A look at band gaps across crystals with the rock-salt structure

Below you'll find the band gaps of 11 crystals with the rock-salt structure. Everything was calculated in Quantum ESPRESSO 7.5 at the rSCAN level. For the structures, we started from ones relaxed with PBE. The mean atomic mass is fixed by the formula alone and isn't an output of the calculations.

```
crystal	mean atomic mass (u)	band gap (eV)
TiN	30.9	0.000
CuO	39.8	0.000
CoSi	43.5	0.000
ScN	29.5	0.357
ZnO	40.7	1.358
AgCl	71.7	1.394
BaS	84.7	2.576
SrS	59.8	2.950
MgO	20.2	5.211
LiBr	43.4	5.591
NaF	21.0	6.909
```

As far as this table goes, mean atomic mass and band gap look unrelated. If you only looked at mean atomic mass, you'd call CoSi (43.5 u) and LiBr (43.4 u) alike. Their band gap of 0.000 eV and 5.591 eV says otherwise.